Listed here are 19 crystals of three elements with their density and volume per atom, calculated with PBEsol in VASP 6.6.1. Unlike the other columns, the mean atomic mass comes from the formula, not from the calculations.

```
crystal           mean atomic mass (u)  density (g/cm³)  volume per atom (Å³)
CaSiH6 (I4/m)                     9.28              1.2                 13.20
Be3GeS4 (P-43m)                  28.49              2.9                 16.05
Mg3ZnS4 (Pmm2)                   33.32              3.3                 16.98
Sc3AlN4 (P-43m)                  27.23              3.4                 13.25
Li4ScIn2 (R3m)                   43.19              3.8                 19.11
Mg9BiSb5 (P31m)                  69.10              4.4                 26.06
Ni6CuS16 (R-3)                   40.38              4.5                 14.80
MgAgH3 (Cmcm)                    27.04              4.7                  9.55
Ga2AsP (Cm)                      61.34              4.7                 21.59
AlGa7As8 (F-43m)                 69.65              5.1                 22.73
Sr2PbSe3 (Cmmm)                 103.23              5.2                 33.03
LaAlGe (I4_1md)                  79.51              5.8                 22.80
ZnCd2Te3 (P3m1)                 112.17              5.8                 32.11
TlHO4 (F-43m)                    44.90              7.1                 10.46
LaIrSi3 (I4mm)                   83.08              7.8                 17.79
SrRu4Sb12 (Im-3)                114.88              8.1                 23.56
Tl2SbP3 (R-3m)                  103.91              8.1                 21.20
LuInNi4 (F-43m)                  87.43             10.6                 13.65
VWC2 (R-3m)                      64.70             11.3                  9.54
```

Where the density is higher, the mean atomic mass is usually higher too. The tendency does not hold for VWC2 and ZnCd2Te3. Although the density of VWC2 is higher (11.3 g/cm³ against 5.8 g/cm³), its mean atomic mass is lower (64.70 u against 112.17 u). The atoms of ZnCd2Te3 are heavier than those of VWC2, yet ZnCd2Te3 is less dense. The reason is the space they occupy. The volume per atom is 32.11 Å³ for ZnCd2Te3 and 9.54 Å³ for VWC2. For the 3 crystals that contain sulfur, the mean density is 3.6 g/cm³, against 6.1 g/cm³ for the rest. Of all entries, VWC2 has the highest density (11.3 g/cm³). CaSiH6 has the lowest (1.2 g/cm³).